What follows are the calculated band gaps of 7 crystals of two elements. The method was HSE06, and the program was VASP 6.6.1. The geometries used here were relaxed in advance with r2SCAN. The mean atomic mass needs no simulation. Each formula determines it.

| crystal | band gap (eV) | mean atomic mass (u) |
|---|---|---|
| SiGe5 (P3m1) | 1.0 | 65.21 |
| TiSe2 (P2_1/c) | 0.5 | 68.60 |
| GaBi (zinc blende) | 0.0 | 139.35 |
| PbF2 (fluorite) | 5.7 | 81.73 |
| YAs (CsCl type) | 0.0 | 81.91 |
| Nb2O5 (Pbam) | 3.9 | 37.97 |
| BiTe (zinc blende) | 0.0 | 168.29 |

There is a clear tendency here. The band gap is usually smaller when the mean atomic mass is higher. PbF2 and SiGe5 go against this tendency. PbF2 has the higher mean atomic mass, 81.73 u against 65.21 u. Yet its band gap is larger, 5.7 eV against 1.0 eV. A similar mean atomic mass does not guarantee a similar band gap. PbF2 and YAs show this, with mean atomic mass values of 81.73 u and 81.91 u but band gap values of 5.7 eV and 0.0 eV.